Using SevenNet with SevenNet-0, the shear modulus, elastic constant C13 and volume per atom were computed for 13 crystals that contain molybdenum. The table below summarises the results.

| crystal | shear modulus (GPa) | C13 (GPa) | volume per atom (Å³) |
|---|---|---|---|
| Ni2RhMo (P3m1) | 51.26 | 176.48 | 13.2 |
| NbMo3 (P4/mmm) | 39.03 | 208.84 | 16.4 |
| NbMo2 (CdI2 type) | 43.78 | 195.33 | 16.7 |
| Ta3Mo2 (R-3m) | 34.42 | 207.26 | 17.2 |
| MoB3 (R-3m) | 109.76 | 187.15 | 9.2 |
| Ti2MoGe2 (P4/mbm) | 44.77 | 115.33 | 15.9 |
| TiTaCo9Mo (P4mm) | 58.77 | 181.00 | 11.8 |
| Nb2Fe3Mo (R-3m) | 58.26 | 127.56 | 14.2 |
| Fe8W3Mo (P3m1) | 85.45 | 209.36 | 12.2 |
| VMo2N (P6_3/mmc) | 37.26 | 225.99 | 12.5 |
| ZrHfMo4N6 (P-3m1) | 109.70 | 300.97 | 10.8 |
| CrNi2Mo (P4/mmm) | 76.38 | 219.98 | 12.3 |
| Nb2Mn3Mo (R-3m) | 40.78 | 170.12 | 14.5 |

The shear modulus ranged from 34.42 GPa for Ta3Mo2 to 109.76 GPa for MoB3. Crystals with a higher shear modulus tended to have a smaller volume per atom. Compared with VMo2N, Ti2MoGe2 had a higher shear modulus, 44.77 GPa against 37.26 GPa, and yet a larger volume per atom, 15.9 Å³ against 12.5 Å³, contrary to the tendency.